Here we collect calculated ionisation energy and band gap for 9 films with (010) faces. The calculations used PBE and were run in CP2K 2026.2. Structural relaxation was done beforehand with PBEsol.

| crystal | crystal structure | film | ionisation energy (eV) | band gap (eV) |
|---|---|---|---|---|
| Ge5Te3S2(010) | Cm | 6.0 Å | 4.66 | 0.57 |
| SiGe4Sn(010) | Imm2 | 4.1 Å, H-capped | 4.71 | 1.38 |
| NaLiAl2O4(010) | C2/m | 4.3 Å | 5.00 | 2.40 |
| AlIn2N3(010) | Imm2 | 20.3 Å | 5.10 | 0.60 |
| CaC2(010) | C2/c | 8.2 Å | 5.34 | 2.05 |
| Al3InAs4(010) | Cm | 4.1 Å | 5.40 | 1.83 |
| PdS2(010) | Pbca | 5.6 Å | 5.52 | 0.67 |
| BaSeO3(010) | P2_1/m | 8.5 Å | 5.96 | 3.57 |
| ZrHfO4(010) | P2_1/m | 6.9 Å | 7.01 | 4.39 |

The ionisation energy is highest for ZrHfO4(010) (7.01 eV) and lowest for Ge5Te3S2(010) (4.66 eV). Crystals with a higher ionisation energy mostly have a larger band gap as well, though this is a tendency and not a strict rule.

The trend does not hold for PdS2(010) and NaLiAl2O4(010). The ionisation energy is 5.52 eV for PdS2(010) and 5.00 eV for NaLiAl2O4(010), while the band gap is 0.67 eV and 2.40 eV respectively, so the band gap of PdS2(010) is smaller. Averaged over the 3 crystals that contain oxygen, the ionisation energy is 5.99 eV. For the remaining crystals the mean is 5.12 eV.